Crystals that contain boron: bulk modulus, mean nearest-neighbour distance, elastic constant C13 and formation energy

This table holds calculated bulk modulus, mean nearest-neighbour distance, elastic constant C13 and formation energy for 10 crystals that contain boron. The method is MACE-MPA-0, the program MACE 0.3.16. Such calculations leave open whether all of these crystals can be made. Several exist only on paper.

| crystal | structure | bulk modulus (GPa) | mean nearest-neighbour distance (Å) | C13 (GPa) | formation energy (eV/atom) |
|---|---|---|---|---|---|
| AlIn2BSb4 | P-4m2 | 50 | 2.6225 | 45 | 0.1208 |
| In2BP3 | P3m1 | 71 | 2.2943 | 50 | 0.1212 |
| Al3B2Sb2As3 | R3m | 78 | 2.3546 | 52 | 0.0224 |
| Ga2BP3 | P3m1 | 90 | 2.1804 | 51 | -0.1666 |
| NbBS4 | I4_1/amd | 97 | 2.0232 | 74 | -0.5566 |
| Ti2InB | P6_3/mmc | 126 | 2.4015 | 85 | -0.4004 |
| LaScB2O6 | R-3 | 128 | 1.5687 | 88 | -3.2300 |
| ErCoAgB2 | I-4m2 | 138 | 2.1719 | 95 | -0.1013 |
| AlInB2N4 | P-4m2 | 222 | 1.7441 | 163 | -0.5129 |
| CoMoB | P-62m | 337 | 2.2281 | 296 | -0.3959 |

At 337 GPa, the bulk modulus of CoMoB is the highest in the table. At 50 GPa, that of AlIn2BSb4 is the lowest. In most cases, the crystals with the higher elastic constant C13 also have the higher bulk modulus. Against this tendency, Al3B2Sb2As3 has a higher elastic constant C13 than Ga2BP3 (52 GPa against 51 GPa) and yet a lower bulk modulus (78 GPa against 90 GPa).